For 11 crystals of two elements we calculated the longitudinal speed of sound, entropy at 298 K and heat capacity at 300 K with PET-OMAD-S in UPET, and the results are gathered in the table below. Note on the columns: the mean atomic mass follows from the formula alone and does not depend on the calculations.

| crystal | longitudinal speed of sound (km/s) | entropy at 298 K (J/(K·mol of atoms)) | mean atomic mass (u) | isobaric heat capacity at 300 K (J/(K·mol of atoms)) |
|---|---|---|---|---|
| NiSb (NiAs type) | 4.6 | 35 | 90 | 24.57 |
| Al3Cu (I4/mmm) | 5.6 | 32 | 36 | 23.51 |
| Al3Ag (Cu3Au type) | 5.3 | 34 | 47 | 24.29 |
| TiAu (P4/nmm) | 4.4 | 35 | 122 | 23.89 |
| MoSb (WC type) | 5.1 | 32 | 109 | 23.55 |
| ScIn3 (Cu3Au type) | 3.7 | 42 | 97 | 24.77 |
| HfCd (P4/nmm) | 3.5 | 44 | 145 | 25.17 |
| TiAs (NiAs type) | 5.6 | 29 | 61 | 23.47 |
| MgCu2 (cubic Laves) | 5.0 | 32 | 50 | 24.03 |
| BaB6 (Pm-3m) | 8.9 | 11 | 29 | 13.96 |
| Cu2Au (cubic Laves) | 4.0 | 39 | 108 | 24.95 |

The longitudinal speed of sound ranges from 3.5 km/s for HfCd up to 8.9 km/s for BaB6. As a rule of thumb for this table, a higher entropy at 298 K goes along with a lower longitudinal speed of sound, though not in every case. Al3Ag and MgCu2 break the pattern: Al3Ag has the higher entropy at 298 K of the two (34 J/(K·mol of atoms) versus 32 J/(K·mol of atoms)), and still its longitudinal speed of sound (5.3 km/s) is higher than that of MgCu2 (5.0 km/s).